## Crystals of space group P-6m2: maximum zone-centre phonon frequency without LO shift, elastic constant C12 and mean nearest-neighbour distance

In this table, 14 crystals of space group P-6m2 appear with their maximum zone-centre phonon frequency without LO shift, elastic constant C12 and mean nearest-neighbour distance. None of the numbers were measured. All were calculated with PET-OMat-S in UPET.

| crystal | max. phonon at Γ, no LO shift (cm⁻¹) | C12 (GPa) | mean nearest-neighbour distance (Å) |
|---|---|---|---|
| Ti2BrN | 426.2 | 64.27 | 2.32 |
| Al3Co | 351.9 | 77.58 | 2.54 |
| In3BrCl2 | 151.2 | 15.15 | 3.25 |
| TaSiC2 | 710.3 | 253.33 | 2.03 |
| Ta2W3CN4 | 703.0 | 188.11 | 2.19 |
| GdYN2 | 405.4 | 129.51 | 2.34 |
| TiMoN2 | 627.5 | 183.69 | 2.15 |
| Mn2CoRhGe2 | 277.1 | 157.73 | 2.46 |
| Al2Ni7Sn2 | 312.1 | 142.44 | 2.42 |
| CdNi4Ge | 285.7 | 181.34 | 2.44 |
| Li2MnZnO4 | 573.9 | 101.93 | 1.94 |
| Ca3Se2S | 280.0 | 30.06 | 2.94 |
| Ti6GaSn | 266.3 | 122.12 | 2.88 |
| Al6NiRu | 397.3 | 142.34 | 2.49 |

Sorting by mean nearest-neighbour distance brings out a trend: the maximum zone-centre phonon frequency without LO shift is mostly lower where the mean nearest-neighbour distance is larger, even if not in every case. Against this tendency, Al3Co has a larger mean nearest-neighbour distance than Mn2CoRhGe2 (2.54 Å against 2.46 Å) but a higher maximum zone-centre phonon frequency without LO shift (351.9 cm⁻¹ against 277.1 cm⁻¹). Likewise, Ta2W3CN4 has a larger mean nearest-neighbour distance than Li2MnZnO4 (2.19 Å and 1.94 Å, respectively), while its maximum zone-centre phonon frequency without LO shift is higher than that of Li2MnZnO4 (703.0 cm⁻¹ against 573.9 cm⁻¹). The largest mean nearest-neighbour distance in the table belongs to In3BrCl2, at 3.25 Å, and the smallest to Li2MnZnO4, at 1.94 Å.